## The band gaps of crystals that contain selenium

Using PBEsol in FLEUR MaX-R8.1, we calculated the band gaps of 7 crystals that contain selenium, and the results are collected in the table below. The structures used here come from an earlier relaxation with HSE06, a different method from the one used for the values. The mean atomic mass in the table is not a calculated result, but follows directly from each formula.

| crystal | structure | band gap (eV) | mean atomic mass (u) |
|---|---|---|---|
| MgSe | rock salt | 1.762 | 52 |
| MgSe | P4_2/mnm | 2.503 | 52 |
| CuBSe2 | I-42d | 1.351 | 58 |
| YBiSeO2 | Cmcm | 1.409 | 82 |
| Ca2Mg4Se3S3 | P2/m | 2.471 | 43 |
| Ba2HfSe2S2 | I4/mmm | 0.611 | 96 |
| MgCd2HgSe4 | I-42m | 0.558 | 96 |

No crystal in the table has a band gap above that of MgSe (P4_2/mnm), which comes to 2.503 eV, and none falls below that of MgCd2HgSe4, at 0.558 eV. A larger band gap tends to go with a lower mean atomic mass in this table. The comparison of MgSe (P4_2/mnm) with Ca2Mg4Se3S3 goes against the trend. With 2.503 eV to 2.471 eV, MgSe (P4_2/mnm) has the larger band gap, but with 52 u to 43 u, its mean atomic mass is the higher of the two. Averaged over the 4 crystals that contain magnesium, the band gap is 1.824 eV. For the others, it is 1.124 eV.

Calculations of this type do not settle whether every crystal listed here can be made, and some of them are purely hypothetical.